Computed band gaps of crystals that contain silicon

rev-vdW-DF2 calculations in CP2K gave the band gaps listed here for 8 crystals that contain silicon. The crystal structures had been relaxed with PBE beforehand. The mean atomic mass was derived from the formula alone.

```
crystal  structure  band gap (eV)  mean atomic mass (u)
ZrSi5C6         R3          1.090                 25.31
Si4SnC5        R3m          1.060                 29.11
HfSi5C6         R3          1.363                 32.58
TiVSi4        P2/c          0.000                 35.19
TaSi4C5         Cm          0.000                 35.33
SiGe      wurtzite          0.454                 50.36
Nb5Si3      I4/mcm          0.000                 68.60
Ta5Si3      I4/mcm          0.000                123.63
```

- The 4 crystals that contain carbon had a mean band gap of 0.878 eV, the others one of 0.114 eV.
- On the whole, a higher mean atomic mass went with a smaller band gap in this table.
- Against this tendency, SiGe had a higher mean atomic mass than TiVSi4 (50.36 u and 35.19 u) but a larger band gap (0.454 eV and 0.000 eV).